### Computed lattice parameter c and lattice parameter b for crystals of space group Ama2 that contain germanium

For 9 crystals of space group Ama2 that contain germanium, we calculated the lattice parameter c and lattice parameter b with PBEsol, using Quantum ESPRESSO. The results are collected in the table below. We include the mean atomic mass for reference. It is obtained from the formula, not computed.

| crystal | c (Å) | mean atomic mass (u) | b (Å) |
|---|---|---|---|
| SiGe | 7.838 | 50.36 | 11.0728 |
| MgGePb2N4 | 9.356 | 70.92 | 7.0069 |
| ZnCu2GeS4 | 10.378 | 49.17 | 7.4215 |
| CdCu2GeS4 | 10.451 | 55.05 | 7.5402 |
| CuAgHgGeS4 | 10.639 | 71.61 | 7.8229 |
| Cu2HgGeS4 | 10.644 | 66.07 | 7.5461 |
| CuAgHgGeSe4 | 11.082 | 95.06 | 8.1933 |
| CuAgHgGeTe4 | 11.917 | 119.38 | 8.7753 |
| CdCu2GeTe4 | 12.111 | 102.82 | 8.6370 |

The lattice parameter c is largest for CdCu2GeTe4 (12.111 Å) and smallest for SiGe (7.838 Å). As a rule, though not a strict one, the mean atomic mass increases along with the lattice parameter c. The trend does not hold for CdCu2GeS4 and MgGePb2N4. Although the lattice parameter c of CdCu2GeS4 is larger (10.451 Å versus 9.356 Å), its mean atomic mass (55.05 u) is lower than that of MgGePb2N4 (70.92 u). Going down the group in the series CuAgHgGeS4 10.639 Å, CuAgHgGeSe4 11.082 Å, CuAgHgGeTe4 11.917 Å, the lattice parameter c rises at every step.